### Results for sheets that contain molybdenum: band gap and ionisation energy

Below: band gap and ionisation energy for 6 sheets that contain molybdenum, as calculated with r2SCAN+D3(BJ)-ATM in the unnamed plane-wave code.

| crystal | form | band gap (eV) | ionisation energy (eV) |
|---|---|---|---|
| CdMoTeO6 | 2 layers | 3.491 | 8.3 |
| MoS2 | single layer | 1.750 | 6.1 |
| NbReMoS6 | single layer | 1.212 | 5.8 |
| MoSeS | 3 layers | 1.216 | 5.4 |
| WMoSe4 | 2 layers | 1.400 | 5.3 |
| MoTeSe | 3 layers | 1.142 | 5.1 |

- The band gap ranged from 1.142 eV for MoTeSe up to 3.491 eV for CdMoTeO6.
- In most cases, a crystal with a higher ionisation energy also showed a larger band gap.
- Against this tendency, the band gap of NbReMoS6 (1.212 eV) was smaller than that of WMoSe4 (1.400 eV), even though NbReMoS6 had the higher ionisation energy (5.8 eV against 5.3 eV).
- Mean band gap: 1.253 eV for the 3 crystals that contain selenium, 2.151 eV for the others.